# Mean nearest-neighbour distance and surface energy of films that contain zirconium

For 11 films that contain zirconium, the mean nearest-neighbour distance and surface energy were calculated with r2SCAN+rVV10 using the unnamed plane-wave code, and the results are given below.

| crystal | crystal structure | film | mean nearest-neighbour distance (Å) | surface energy (J/m²) |
|---|---|---|---|---|
| ZrAg(001) | P4/nmm | 6.5 Å | 2.87 | 2.80 |
| ZrFe6Ge4(0001) | R-3m | 19.7 Å | 2.53 | 1.79 |
| ZrRuP(001) | Pnma | 10.9 Å | 2.48 | 2.72 |
| ZrNi2Si2(100) | I4/mmm | 9.3 Å | 2.34 | 2.66 |
| ZrHfTiN3(010) | Imm2 | 4.5 Å | 2.14 | 1.84 |
| ZrTi5N6(100) | C2/m | 6.4 Å | 2.09 | 1.99 |
| ZrO2(100) | Pca2_1 | 13.3 Å | 2.02 | 1.76 |
| Zr2TaSiC4(11-20) | P3m1 | 8.5 Å | 2.00 | 1.77 |
| ZrZnN2(11-20) | P3m1 | 8.2 Å | 1.96 | 1.87 |
| ZrTiO4(100) | Pmma | 5.8 Å | 1.92 | 1.07 |
| ZrGe2O6(10-11) | P-31m | 12.4 Å | 1.87 | 1.48 |

In general, a higher surface energy goes with a larger mean nearest-neighbour distance in this table, although the relation does not hold for every pair. One deviation is found for ZrTi5N6(100) and ZrFe6Ge4(0001). The surface energy is 1.99 J/m² for ZrTi5N6(100) and 1.79 J/m² for ZrFe6Ge4(0001), while the mean nearest-neighbour distance is 2.09 Å and 2.53 Å, so the mean nearest-neighbour distance of ZrTi5N6(100) is smaller despite its higher surface energy. Another exception is given by ZrZnN2(11-20) and ZrO2(100). Although the surface energy of ZrZnN2(11-20) is higher than that of ZrO2(100) (1.87 J/m² against 1.76 J/m²), the mean nearest-neighbour distance of ZrZnN2(11-20) is smaller (1.96 Å against 2.02 Å). A similar surface energy does not imply a similar mean nearest-neighbour distance, as seen for ZrFe6Ge4(0001) (1.79 J/m², 2.53 Å) and Zr2TaSiC4(11-20) (1.77 J/m², 2.00 Å). Among the listed crystals, the mean nearest-neighbour distance of ZrAg(001) is largest and that of ZrGe2O6(10-11) is smallest, with 2.87 Å and 1.87 Å respectively.